Here you find 13 films with (11-20) faces that contain tellurium with their surface energy and mean nearest-neighbour distance, each calculated with PET-MAD-S 1.6 in UPET.

| crystal | crystal structure | film | surface energy (J/m²) | mean nearest-neighbour distance (Å) |
|---|---|---|---|---|
| InAuTe2(11-20) | P3m1 | 9.1 Å | 0.158 | 2.723 |
| AgInTe2(11-20) | R3m | 9.3 Å | 0.197 | 2.748 |
| CdSnTeSe(11-20) | R3m | 8.5 Å | 0.199 | 2.722 |
| Zn2HgTe2Se(11-20) | P3m1 | 4.3 Å | 0.201 | 2.530 |
| Pb2TeSe(11-20) | R-3m | 4.5 Å | 0.216 | 2.882 |
| HgCdTe2(11-20) | R3m | 9.4 Å | 0.235 | 2.785 |
| Cd2TeSe(11-20) | P3m1 | 8.9 Å | 0.244 | 2.658 |
| Mg3HgTe3S(11-20) | P3m1 | 4.5 Å | 0.252 | 2.602 |
| LiInTe2(11-20) | P3m1 | 6.8 Å | 0.272 | 2.708 |
| ZnCdTe2(11-20) | P3m1 | 6.8 Å | 0.275 | 2.650 |
| ZnHgTeSe(11-20) | R3m | 6.5 Å | 0.304 | 2.513 |
| Zn3Te2Se(11-20) | P3m1 | 6.3 Å | 0.376 | 2.503 |
| Ga2SiTe(11-20) | P3m1 | 4.1 Å | 0.526 | 2.424 |

Ga2SiTe(11-20) has the highest surface energy in the table, 0.526 J/m², and InAuTe2(11-20) has the lowest, 0.158 J/m². As the surface energy rises, the mean nearest-neighbour distance tends to fall. The tendency breaks for LiInTe2(11-20) and Zn2HgTe2Se(11-20). With 0.272 J/m² against 0.201 J/m², the surface energy of LiInTe2(11-20) is higher, yet its mean nearest-neighbour distance (2.708 Å) is larger than that of Zn2HgTe2Se(11-20) (2.530 Å).